This table collects longitudinal speed of sound, transverse speed of sound, density of states near the Fermi level and elastic constant C11 for 9 crystals that contain osmium, each calculated with PBEsol in VASP.

| crystal | longitudinal speed of sound (km/s) | transverse speed of sound (km/s) | DOS within 0.2 eV of the Fermi level (states/eV per atom) | C11 (GPa) |
|---|---|---|---|---|
| LuYMgOs (F-43m) | 3.78 | 1.805 | 0.593 | 135.1 |
| LuYCuOs (F-43m) | 4.03 | 2.099 | 0.521 | 171.6 |
| FeOs2Sn (Heusler) | 4.90 | 2.470 | 0.909 | 336.6 |
| LuOs2Si2 (I4/mmm) | 4.92 | 2.592 | 0.577 | 298.8 |
| LaOs2Si2 (I4/mmm) | 4.92 | 2.769 | 0.509 | 266.8 |
| AlOs2Mo (Heusler) | 5.62 | 2.874 | 0.611 | 427.0 |
| OsSi (CsCl type) | 5.95 | 3.145 | 0.138 | 615.9 |
| LiOsO3 (R3c) | 5.88 | 3.244 | 0.541 | 285.7 |
| OsO3 (ReO3 type) | 7.43 | 4.052 | 0.388 | 620.4 |

As a rule, the entries with a higher elastic constant C11 are also those with a higher longitudinal speed of sound. Compare FeOs2Sn with LiOsO3. FeOs2Sn has the higher elastic constant C11, 336.6 GPa against 285.7 GPa, and still its longitudinal speed of sound of 4.90 km/s is lower than the 5.88 km/s of LiOsO3. Of all entries, OsO3 has the highest elastic constant C11 (620.4 GPa) and LuYMgOs the lowest (135.1 GPa). The mean elastic constant C11 is 201.8 GPa among the 3 crystals that contain lutetium and 425.4 GPa among the others.